Calculations with optB86b-vdW in VASP 6.6.1 gave the density of states near the Fermi level and Fermi velocity of 19 crystals of space group P4/mmm. The table below shows the results. The calculations used structures relaxed beforehand with PBEsol. The mean atomic mass was not computed in the calculations. It is derived from the formula.

| crystal | DOS within 0.2 eV of the Fermi level (states/eV per atom) | mean atomic mass (u) | mean Fermi velocity (×10⁵ m/s) |
|---|---|---|---|
| Ti2CuRh | 1.18 | 65.5 | 2.02 |
| Ti2CuIr | 0.91 | 87.9 | 2.08 |
| Ti2CoCu | 1.34 | 54.6 | 2.27 |
| Ti2CuRu | 0.97 | 65.1 | 2.61 |
| MnAl2Fe | 0.79 | 41.2 | 2.69 |
| TiAgRu2 | 1.16 | 89.5 | 3.11 |
| TiInRu2 | 0.71 | 91.2 | 3.12 |
| TiCuRu2 | 1.13 | 78.4 | 3.35 |
| TiIrRu2 | 1.11 | 110.6 | 3.44 |
| TiAlRu2 | 0.61 | 69.2 | 3.90 |
| FeNi | 0.65 | 57.3 | 4.47 |
| TiCrN2 | 0.38 | 32.0 | 5.03 |
| ZrSiN2 | 0.42 | 36.8 | 7.27 |
| ZrTiN2 | 0.41 | 41.8 | 7.35 |
| NbWC2 | 0.40 | 75.2 | 8.02 |
| TaNbC2 | 0.34 | 74.5 | 8.62 |
| MgPbBi2 | 0.50 | 162.4 | 9.33 |
| ZrHfN2 | 0.31 | 74.4 | 10.09 |
| LiBi | 0.32 | 108.0 | 13.43 |

The table shows a tendency. The higher the Fermi velocity, the lower the density of states near the Fermi level, in most cases. TiAgRu2 goes against this tendency when set beside Ti2CuIr. Its Fermi velocity is higher (3.11 ×10⁵ m/s against 2.08 ×10⁵ m/s). Its density of states near the Fermi level is higher (1.16 states/eV per atom against 0.91 states/eV per atom). Among these crystals, the density of states near the Fermi level is highest for Ti2CoCu and lowest for ZrHfN2. The values are 1.34 states/eV per atom and 0.31 states/eV per atom.